Calculated values of formation energy, density and mean nearest-neighbour distance across crystals of space group R3c

Below we give the formation energy, density and mean nearest-neighbour distance for 8 crystals of space group R3c, as calculated with MACE-MPA-0 in MACE 0.3.16. Unlike the other columns, the mean atomic mass is not a calculated result. It follows from the formula alone.

| crystal | mean atomic mass (u) | formation energy (eV/atom) | density (g/cm³) | mean nearest-neighbour distance (Å) |
|---|---|---|---|---|
| LiAgH3 | 23.6 | 0.005 | 4.062 | 1.9202 |
| TiGaO3 | 33.1 | -2.425 | 5.209 | 1.9617 |
| MgSnO3 | 38.2 | -2.233 | 5.499 | 2.0555 |
| TiRuO3 | 39.4 | -2.085 | 6.265 | 2.0170 |
| LiTaO3 | 47.2 | -2.878 | 7.210 | 1.9531 |
| VAgS3 | 51.0 | -0.373 | 4.523 | 2.2950 |
| LiTaS3 | 56.8 | -0.931 | 4.806 | 2.3727 |
| LiTaSe3 | 85.0 | -0.731 | 6.297 | 2.5158 |

The formation energy and the density run in opposite directions: where the formation energy is higher, the density is usually lower. LiTaSe3 and TiGaO3 illustrate a departure: the formation energy is -0.731 eV/atom for LiTaSe3 and -2.425 eV/atom for TiGaO3, but the density of LiTaSe3 (6.297 g/cm³) is higher than that of TiGaO3 (5.209 g/cm³). Along the series LiTaO3 -2.878 eV/atom, LiTaS3 -0.931 eV/atom, LiTaSe3 -0.731 eV/atom, only one element changes, moving down a group, and the formation energy rises at each step.